For 10 crystals that contain calcium, the Poisson's ratio and Young's modulus given below were calculated with PET-OMat-S using UPET 0.3.1.

| crystal | Poisson's ratio | Young's modulus (GPa) |
|---|---|---|
| SrCa (R-3m) | 0.303 | 15.89 |
| CaGeP2 (P3m1) | 0.422 | 18.42 |
| Ca2AsBr (P-6m2) | 0.378 | 22.61 |
| CaHg (CsCl type) | 0.272 | 46.90 |
| CaIn2Si2 (P4mm) | 0.305 | 49.15 |
| CaZn3Ga (I4mm) | 0.341 | 53.17 |
| Ca2GeSn (Amm2) | 0.263 | 57.30 |
| CaTiGa4 (P6/mmm) | 0.280 | 79.56 |
| Ca3Ag3AsP2 (P-62c) | 0.252 | 94.90 |
| CaBe2AsP (C2/m) | 0.226 | 121.29 |

Crystals with a higher Poisson's ratio generally have a lower Young's modulus. Although the Poisson's ratio of Ca2AsBr is higher than that of SrCa (0.378 against 0.303), its Young's modulus is higher (22.61 GPa against 15.89 GPa). CaGeP2 has the highest Poisson's ratio in the table, at 0.422, and CaBe2AsP the lowest, at 0.226.